Using GPAW with PBE, we obtained the mean nearest-neighbour distance, work function and density of states near the Fermi level of 7 films with (111) faces, listed below.

```
crystal	crystal structure	film	mean nearest-neighbour distance (Å)	work function (eV)	DOS within 0.2 eV of the Fermi level (states/eV per atom)
Pt(111)	fcc	11.5 Å	2.7958	5.67	2.1
PtRh(111)	–	9 Å, Rh at the surface	2.7308	5.20	2.0
K(111)	bcc	21.4 Å	4.4678	2.20	0.9
Ta4W(111)	–	10 Å, W at the surface	2.6845	4.24	0.8
MnBe3B2(111)	–	11 Å, Mn at the surface	1.9870	3.83	0.5
Ir2P(111)	antifluorite	12.9 Å	2.4009	4.96	0.4
TiBe3B2(111)	–	11 Å, Ti at the surface	2.0116	3.83	0.4
```

The mean nearest-neighbour distance is largest for K(111) (4.4678 Å) and smallest for MnBe3B2(111) (1.9870 Å). As a general tendency, the mean nearest-neighbour distance is larger in crystals whose density of states near the Fermi level is higher. An exception appears for MnBe3B2(111) and Ir2P(111), where MnBe3B2(111) has the higher density of states near the Fermi level (0.5 states/eV per atom against 0.4 states/eV per atom) but a smaller mean nearest-neighbour distance (1.9870 Å against 2.4009 Å).